# Defect formation energy, maximum shift of a host atom, outward shift of the neighbours and density of states near the Fermi level of selected point defects in crystals that contain magnesium

Using PBEsol within VASP 6.6.1, we calculated the defect formation energy, maximum shift of a host atom, outward shift of the neighbours and density of states near the Fermi level of 10 point defects in crystals that contain magnesium. The results are collected in the table.

<table>
<tr><th>crystal</th><th>crystal structure</th><th>defect</th><th>defect formation energy (eV)</th><th>max. shift of a host atom (Å)</th><th>mean outward shift of neighbours (Å)</th><th>DOS within 0.4 eV of the Fermi level (states/eV per atom)</th></tr>
<tr><td>NaMg4Sc</td><td>F-43m</td><td>Sc-on-Na antisite, cell of 24 atoms</td><td>-0.80</td><td>0.152</td><td>-0.09</td><td>0.86</td></tr>
<tr><td>MgSc2Ga2</td><td>P4/mbm</td><td>Mg-on-Sc antisite, cell of 30 atoms</td><td>1.03</td><td>0.043</td><td>0.02</td><td>0.67</td></tr>
<tr><td>MgAl2</td><td>cubic Laves</td><td>Mg vacancy, cell of 47 atoms</td><td>1.36</td><td>0.073</td><td>-0.02</td><td>0.44</td></tr>
<tr><td>Mg5In</td><td>P-62m</td><td>In-on-Mg antisite (next to 2 In and 10 Mg), cell of 36 atoms</td><td>0.20</td><td>0.066</td><td>0.01</td><td>0.39</td></tr>
<tr><td>MgPbSeC</td><td>R3m</td><td>C-on-Se antisite, cell of 28 atoms</td><td>3.62</td><td>0.495</td><td>-0.41</td><td>0.38</td></tr>
<tr><td>MgCu</td><td>P4mm</td><td>Cu vacancy (14-fold site), cell of 23 atoms</td><td>0.85</td><td>0.201</td><td>-0.05</td><td>0.34</td></tr>
<tr><td>MgAg2</td><td>Cmcm</td><td>Ag vacancy, cell of 35 atoms</td><td>0.68</td><td>0.161</td><td>-0.03</td><td>0.33</td></tr>
<tr><td>MgZn</td><td>P6_3/mmc</td><td>Zn-on-Mg antisite (6-fold site), cell of 36 atoms</td><td>-0.49</td><td>0.083</td><td>-0.08</td><td>0.31</td></tr>
<tr><td>MgAl2Cu</td><td>Cmcm</td><td>Cu vacancy, cell of 31 atoms</td><td>1.29</td><td>0.111</td><td>-0.03</td><td>0.29</td></tr>
<tr><td>MgZn2</td><td>cubic Laves</td><td>Mg vacancy, cell of 23 atoms</td><td>1.13</td><td>0.151</td><td>-0.03</td><td>0.27</td></tr>
</table>

The maximum shift of a host atom generally runs counter to the outward shift of the neighbours, being smaller in crystals whose outward shift of the neighbours is larger. A counterexample is given by the Ag vacancy in MgAg2 and the Zn-on-Mg antisite in MgZn. With an outward shift of the neighbours of -0.03 Å, the Ag vacancy in MgAg2 exceeds the Zn-on-Mg antisite in MgZn (-0.08 Å) in this respect, but its maximum shift of a host atom, 0.161 Å, is larger than the 0.083 Å found for the Zn-on-Mg antisite in MgZn. Another deviation is found for the Cu vacancy in MgCu relative to the Sc-on-Na antisite in NaMg4Sc. Despite a larger outward shift of the neighbours (-0.05 Å versus -0.09 Å), the Cu vacancy in MgCu has a maximum shift of a host atom of 0.201 Å, which is larger than the 0.152 Å obtained for the Sc-on-Na antisite in NaMg4Sc. The outward shift of the neighbours ranges from -0.41 Å for the C-on-Se antisite in MgPbSeC to 0.02 Å for the Mg-on-Sc antisite in MgSc2Ga2.

Each defect is taken to be neutral, and its energy is defined relative to the pure elements with which atoms are exchanged.